## Fermi velocity, bulk modulus and lattice parameter c for a set of crystals of the NiAs type

Listed are 6 crystals of the NiAs type together with their Fermi velocity, bulk modulus and lattice parameter c. The values were calculated in CP2K with LDA.

| crystal | mean Fermi velocity (×10⁵ m/s) | bulk modulus (GPa) | c (Å) |
|---|---|---|---|
| GaAs | 8.6 | 83.58 | 6.291 |
| BiSe | 8.5 | 63.74 | 8.252 |
| CuTe | 7.9 | 93.47 | 5.227 |
| InP | 7.3 | 86.54 | 6.499 |
| HgSe | 5.7 | 75.66 | 6.774 |
| CoBi | 4.0 | 127.41 | 5.220 |

Of all entries, the bulk modulus is highest for CoBi and lowest for BiSe, the values being 127.41 GPa and 63.74 GPa respectively. A tendency can be seen for the bulk modulus to be lower in those crystals whose lattice parameter c is larger. InP and GaAs illustrate that the relation is not strict: InP has the larger lattice parameter c of the two (6.499 Å against 6.291 Å), yet the higher bulk modulus (86.54 GPa against 83.58 GPa). CuTe and CoBi have nearly the same lattice parameter c, 5.227 Å and 5.220 Å, yet differ clearly in bulk modulus, with 93.47 GPa against 127.41 GPa.